We calculated the product of resistivity and mean free path, mean nearest-neighbour distance and Drude plasma energy of 6 crystals that contain lutetium with PBEsol, using VASP. The results are collected in the table.

\begin{tabular}{lrrrr}
\hline
crystal & structure & resistivity × mean free path (×10⁻¹⁶ Ω m²) & mean nearest-neighbour distance (Å) & Drude plasma energy (eV) \\
\hline
LuAuSn & P6\_3mc & 64.86 & 2.8079 & 2.147 \\
Lu4O & Pm-3m & 10.70 & 2.5604 & 3.942 \\
LuRu2Si2 & I4/mmm & 12.54 & 2.5038 & 4.721 \\
LuNi2SiB2 & I4/mmm & 12.56 & 2.1152 & 4.781 \\
LuNi2GeB2 & I4/mmm & 12.57 & 2.1399 & 4.811 \\
LuC2 & I4/mmm & 9.59 & 1.6543 & 7.475 \\
\hline
\end{tabular}

The mean nearest-neighbour distance was largest for LuAuSn (2.8079 Å) and smallest for LuC2 (1.6543 Å). As a tendency, a larger mean nearest-neighbour distance went with a lower Drude plasma energy in this table. The trend did not hold for LuNi2GeB2 and LuNi2SiB2: LuNi2GeB2 had the larger mean nearest-neighbour distance (2.1399 Å, against 2.1152 Å for LuNi2SiB2), but its Drude plasma energy, 4.811 eV, was higher than that of LuNi2SiB2, 4.781 eV.